This table lists the formation energy and effective hole mass of 6 crystals of space group R-3m that contain oxygen, which I calculated with HSE06 in VASP 6.6.1. The column with the mean atomic mass comes from the formulas, not from the calculations.

```
crystal   formation energy (eV/atom)  hole mass (mₑ)  mean atomic mass (u)
LiScO2                       -3.0170            1.11                 20.97
ScAuO2                       -2.3631            0.40                 68.48
GaCuO2                       -1.4577            2.31                 41.32
Cs2Sn2O3                     -1.4201            0.27                 78.75
Cs2Ge2O3                     -1.4002            0.32                 65.58
Cs2Pb2O3                     -1.2245            0.33                104.03
```

- Crystals with a higher mean atomic mass mostly have a smaller effective hole mass.
- Against this tendency, the effective hole mass of ScAuO2 (0.40 mₑ) is larger than that of Cs2Ge2O3 (0.32 mₑ), although ScAuO2 has a higher mean atomic mass (68.48 u against 65.58 u).
- The 3 crystals that contain caesium have a mean effective hole mass of 0.31 mₑ, the others one of 1.27 mₑ.
- Of all the crystals here, GaCuO2 has the largest effective hole mass (2.31 mₑ) and Cs2Sn2O3 the smallest effective hole mass (0.27 mₑ).